Calculations with SIESTA at the vdW-DF-cx level supply the electron affinity, band gap and ionisation energy of the 7 films that contain tin assembled in the table. Before these calculations, all structures were relaxed using PBEsol.

| crystal | crystal structure | film | electron affinity (eV) | band gap (eV) | ionisation energy (eV) |
|---|---|---|---|---|---|
| SnPb4Se5(100) | I4/mmm | 8.6 Å | 3.68 | 0.8 | 4.49 |
| RbSn3(0001) | P6_3/mmc | 10.7 Å | 3.05 | 0.3 | 3.35 |
| Cs2SnCl6(110) | Fm-3m | 7.3 Å | 4.22 | 2.9 | 7.09 |
| CdSnO3(0001) | R-3 | 5.0 Å | 4.02 | 2.0 | 6.05 |
| SnPbSeS(11-20) | R3m | 8.4 Å | 3.50 | 0.9 | 4.42 |
| SnC(11-20) | wurtzite | 3.5 Å, H-capped | 1.60 | 3.9 | 5.49 |
| Cs2SnBr6(111) | Fm-3m | 18.7 Å | 4.61 | 1.4 | 6.01 |

Taken together, the entries show the electron affinity growing with the ionisation energy in most cases, so that a higher ionisation energy mostly goes with a larger electron affinity. One departure from the trend concerns SnC(11-20) and SnPbSeS(11-20). Although the ionisation energy of SnC(11-20) is higher, at 5.49 eV compared with 4.42 eV, its electron affinity is smaller, 1.60 eV against 3.50 eV.